Below are 12 crystals of space group Cm. The columns give their effective electron mass and band gap. These values come from r2SCAN calculations in GPAW. The column for mean atomic mass needs no calculation. It follows directly from the formula.

| crystal | electron mass (mₑ) | band gap (eV) | mean atomic mass (u) |
|---|---|---|---|
| AlB3AsPN2 | 0.955 | 0.5 | 24.17 |
| ZrTi2GeO8 | 1.202 | 3.0 | 32.30 |
| Mg3Zn3Cd2O8 | 0.273 | 1.1 | 38.87 |
| LuNb2AlO8 | 1.256 | 3.6 | 42.98 |
| MgSnS3 | 0.991 | 1.2 | 47.84 |
| MgZnCd2S4 | 0.199 | 2.1 | 55.34 |
| Zn5Se2S3 | 0.166 | 2.3 | 58.10 |
| In4AsP3 | 0.061 | 0.8 | 78.39 |
| MgZnCd2Se4 | 0.136 | 1.6 | 78.80 |
| Be5HgTe6 | 0.373 | 2.0 | 84.27 |
| MgZnCd2Te4 | 0.127 | 1.6 | 103.11 |
| Mg2Zn3Cd2HgTe8 | 0.121 | 1.4 | 105.69 |

The effective electron mass mostly falls as the mean atomic mass grows. A few crystals may break this pattern. An exception: LuNb2AlO8 has a mean atomic mass of 42.98 u, above the 24.17 u of AlB3AsPN2. Its effective electron mass, 1.256 mₑ, is larger than the 0.955 mₑ of AlB3AsPN2.

Be5HgTe6 and Zn5Se2S3 likewise go against the tendency. The mean atomic mass of Be5HgTe6 (84.27 u) is higher than that of Zn5Se2S3 (58.10 u). Even so, the effective electron mass of Be5HgTe6 (0.373 mₑ) is larger than that of Zn5Se2S3 (0.166 mₑ). The mean effective electron mass is 0.170 mₑ for the 6 crystals that contain zinc. It is 0.806 mₑ for the others. The largest effective electron mass belongs to LuNb2AlO8, with 1.256 mₑ. The smallest belongs to In4AsP3, with 0.061 mₑ. In the series MgZnCd2S4 0.199 mₑ, MgZnCd2Se4 0.136 mₑ, MgZnCd2Te4 0.127 mₑ, one element moves down its group. The effective electron mass decreases every time.